# Table of net spin moments per atom for crystals that contain cobalt

For 11 crystals that contain cobalt, we calculated the net spin moments per atom with r2SCAN, running the unnamed code. Here is what came out. Before these calculations, we relaxed all structures with PBE. The mean atomic mass is given by the formula of each crystal and is not an output of the calculations.

```json
[
  {"crystal": "Al6CoIr5", "structure": "Cmmm", "mean atomic mass (u)": 98.5, "net moment per atom (μB)": 0.06},
  {"crystal": "CoNi3O6", "structure": "R3", "mean atomic mass (u)": 33.1, "net moment per atom (μB)": 0.30},
  {"crystal": "FeCoB2", "structure": "P2_1/m", "mean atomic mass (u)": 34.1, "net moment per atom (μB)": 0.31},
  {"crystal": "Co3IrSiGe", "structure": "Pm", "mean atomic mass (u)": 78.3, "net moment per atom (μB)": 0.51},
  {"crystal": "CoIrRu2", "structure": "P3m1", "mean atomic mass (u)": 113.3, "net moment per atom (μB)": 0.51},
  {"crystal": "Cd4Co3", "structure": "C2/m", "mean atomic mass (u)": 89.5, "net moment per atom (μB)": 0.69},
  {"crystal": "Ti2CoSi", "structure": "F-43m", "mean atomic mass (u)": 45.7, "net moment per atom (μB)": 0.75},
  {"crystal": "Co2Ir2C", "structure": "P4/mmm", "mean atomic mass (u)": 102.9, "net moment per atom (μB)": 1.04},
  {"crystal": "GaTlFe2Co4", "structure": "R-3m", "mean atomic mass (u)": 77.7, "net moment per atom (μB)": 1.40},
  {"crystal": "Fe3Co2Ni", "structure": "P4/mmm", "mean atomic mass (u)": 57.3, "net moment per atom (μB)": 2.27},
  {"crystal": "Fe6Co5Ni", "structure": "Pmmm", "mean atomic mass (u)": 57.4, "net moment per atom (μB)": 2.33}
]
```

Across these crystals, the net spin moment per atom does not follow the mean atomic mass in any obvious direction. At the top end of the net spin moment per atom column is Fe6Co5Ni (2.33 μB), and at the bottom end is Al6CoIr5 (0.06 μB). Averaged over the 4 crystals that contain iron, the net spin moment per atom is 1.58 μB. The other crystals average 0.55 μB.